The table below lists the volume per atom, elastic constant C13 and shear modulus of 9 crystals of space group P-4m2, all calculated at the PET-OMat-S level with UPET.

```
crystal,volume per atom (Å³),C13 (GPa),shear modulus (GPa)
CuAsTe2,28.861,28.41,6.5
Ce4MnFe3Si4,18.215,45.91,28.0
Ti3VO8,11.671,131.36,28.2
Cu7Ag2Pd3,13.727,117.67,44.8
La2O3,18.882,51.85,45.4
ZnBeS2,17.195,60.00,45.5
Ga2AsN,17.125,54.05,56.2
V2Cu3Ir3,13.219,171.60,81.4
Mn4Co2SiSn,12.274,167.81,85.1
```

In most cases, the crystal with the larger volume per atom of a given pair is the one with the lower elastic constant C13. Compare V2Cu3Ir3 with Ti3VO8: the volume per atom is larger for V2Cu3Ir3 (13.219 Å³, against 11.671 Å³), whereas the elastic constant C13 is higher (171.60 GPa, against 131.36 GPa). The extremes of volume per atom are found in CuAsTe2 (28.861 Å³) and Ti3VO8 (11.671 Å³).